For this table we calculated the minimum direct gaps of 11 crystals that contain nitrogen, using HSE06@PBE as implemented in GPAW. Before these calculations, the crystal structures had been relaxed with PBE. Mean atomic masses are taken from the formulas and are not part of the calculated output.

| crystal | structure | minimum direct gap (eV) | mean atomic mass (u) |
|---|---|---|---|
| CaCN2 | R-3m | 5.5 | 20 |
| Al2Ga3BN6 | P3m1 | 4.0 | 30 |
| Ga3InN4 | Amm2 | 1.7 | 48 |
| Cd2SiSnN4 | Pc | 1.6 | 53 |
| MgHfN2 | I-42d | 3.8 | 58 |
| Hf3Si3N8 | Pm | 3.5 | 52 |
| HfSi5N8 | Pm | 4.4 | 31 |
| Si3Ge3N8 | R3 | 4.4 | 30 |
| Al3BN4 | Cm | 5.2 | 18 |
| GaAl3N4 | Pm | 4.7 | 26 |
| Si5GeN8 | Cc | 5.7 | 23 |

On the whole, minimum direct gap and mean atomic mass move in opposite directions here: a larger minimum direct gap usually comes with a lower mean atomic mass. An example that goes the other way: the minimum direct gap of MgHfN2 (3.8 eV) is larger than that of Ga3InN4 (1.7 eV), and still MgHfN2 has a higher mean atomic mass, 58 u compared with 48 u. The same happens with Si5GeN8 and Al3BN4. Although Si5GeN8 has a larger minimum direct gap than Al3BN4 (5.7 eV versus 5.2 eV), its mean atomic mass of 23 u is higher than that of Al3BN4, which is 18 u.